**How crystals of space group Amm2 compare in Sommerfeld coefficient and maximum lasting d-shell moment**

For 11 crystals of space group Amm2, we calculated the Sommerfeld coefficient and maximum lasting d-shell moment. The calculations used PBEsol+DMFT and were carried out in w2dynamics. These calculations start from structures relaxed with r2SCAN. The DMFT results are for the paramagnetic state at 600 K.

```
crystal     Sommerfeld coefficient γ (mJ/(K²·mol of atoms))  max. lasting moment of a d shell (μB)
V2Co4Si3Ge                                              4.5                                   1.38
Co5W                                                    8.3                                   0.62
SrCa5V4O14                                              1.2                                   0.48
ZrVW2N2                                                 1.6                                   0.20
Ta2WMoN4                                                0.9                                   0.12
VWB2                                                    1.3                                   0.11
Ni2BC                                                   1.5                                   0.10
Zr2TiTaN2                                               1.0                                   0.06
Mo2SiGe3                                                0.3                                   0.06
NbW2CN2                                                 1.0                                   0.03
Ta2VN3                                                  0.2                                   0.00
```

At the top of the maximum lasting d-shell moment scale sits V2Co4Si3Ge, with 1.38 μB. At the bottom sits Ta2VN3, with 0.00 μB. Crystals with a larger Sommerfeld coefficient tend to have a larger maximum lasting d-shell moment as well. Ni2BC and SrCa5V4O14 go against this tendency. Ni2BC has the larger Sommerfeld coefficient, 1.5 mJ/(K²·mol of atoms) against 1.2 mJ/(K²·mol of atoms). Yet its maximum lasting d-shell moment is smaller, 0.10 μB against 0.48 μB. Among the crystals, 5 contain nitrogen. Their mean maximum lasting d-shell moment is 0.08 μB, compared with 0.46 μB for the others.